In this round I calculated effective electron mass, minimum direct gap and volume per atom for 11 crystals of four elements using VASP with r2SCAN, and I list the values here. Mean atomic masses follow from the formulas alone. They are not output of the calculations.

| crystal | structure | electron mass (mₑ) | minimum direct gap (eV) | mean atomic mass (u) | volume per atom (Å³) |
|---|---|---|---|---|---|
| ZrSi2GeO8 | Cm | 0.595 | 4.850 | 29.00 | 10.437 |
| ZrHfGe2O8 | Cm | 0.533 | 4.476 | 45.25 | 12.866 |
| Zr2SnPb3O9 | Amm2 | 0.389 | 3.375 | 71.12 | 14.421 |
| BaZrTi2O7 | Imma | 0.894 | 2.877 | 39.66 | 12.381 |
| MgZnSi2O6 | Cm | 0.386 | 2.467 | 24.18 | 9.714 |
| CuCNO | P6_3mc | 0.644 | 1.737 | 26.39 | 12.156 |
| Al4GaInAs6 | C222 | 0.116 | 1.715 | 61.83 | 23.685 |
| AlCuNF | P3m1 | 0.498 | 1.625 | 30.88 | 11.686 |
| GaB2Sb2As | Imm2 | 0.306 | 1.426 | 68.30 | 19.595 |
| GaIn2AsP2 | Cc | 0.067 | 0.965 | 72.71 | 24.580 |
| Zn4CdTe4Se | R3m | 0.129 | 0.814 | 96.33 | 28.629 |

On the whole, a larger minimum direct gap is mostly found in the crystals whose effective electron mass is larger. I note an exception in CuCNO compared with Zr2SnPb3O9: its effective electron mass is larger (0.644 mₑ versus 0.389 mₑ), while its minimum direct gap is smaller (1.737 eV versus 3.375 eV). I split the table: the mean effective electron mass is 0.574 mₑ for the 6 crystals that contain oxygen and 0.223 mₑ for the remaining ones.